# Crystals that contain arsenic: minimum direct gaps

For 15 crystals that contain arsenic I computed the minimum direct gaps with PBE0@PBE in GPAW 26.7.0, and the results are collected in the table below. Before these calculations, all structures had been relaxed with PBEsol. The mean atomic mass in the table is not a calculated result but follows directly from the formula.

\begin{tabular}{lrrr}
\hline
crystal & structure & minimum direct gap (eV) & mean atomic mass (u) \\
\hline
AlIn4As3P2 & C2 & 1.8 & 77.3 \\
Al6Sb3AsP2 & Cm & 1.8 & 55.3 \\
Al2GaAs2P & P3m1 & 2.9 & 50.8 \\
Al3As2P & P6\_3mc & 3.3 & 43.6 \\
Al4SbAs3 & Amm2 & 2.0 & 56.8 \\
Al2Ga4As5P & Cm & 2.4 & 61.5 \\
Al5GaAs6 & Pm & 2.7 & 54.5 \\
Al2GaAs2P & Cm & 2.9 & 50.8 \\
CaGa2As2 & P2\_1/c & 2.4 & 65.9 \\
Al3In2As5 & Imm2 & 2.2 & 68.5 \\
NaAsF6 & R-3 & 8.7 & 26.5 \\
AlGaB2As4 & P-42m & 2.0 & 52.3 \\
Ca3AsN & Pnma & 2.6 & 41.8 \\
Ga3AsP2 & I-4m2 & 2.8 & 57.7 \\
Ga6SbAs2P3 & Cm & 1.7 & 65.2 \\
\hline
\end{tabular}

The minimum direct gap spans from 1.7 eV for Ga6SbAs2P3 up to 8.7 eV for NaAsF6. The mean atomic mass and the minimum direct gap broadly run against each other here: where the first is higher, the second is usually smaller. This does not hold for CaGa2As2 and Al6Sb3AsP2: the mean atomic mass of CaGa2As2 is higher (65.9 u compared with 55.3 u), but its minimum direct gap is larger, 2.4 eV against 1.8 eV. The same happens with Ga3AsP2 and AlGaB2As4, where Ga3AsP2 has a higher mean atomic mass of 57.7 u against 52.3 u for AlGaB2As4 and still ends up with a larger minimum direct gap, 2.8 eV as opposed to 2.0 eV. Calculations like these do not tell us whether all of these crystals can actually be made, and some of them exist only on paper.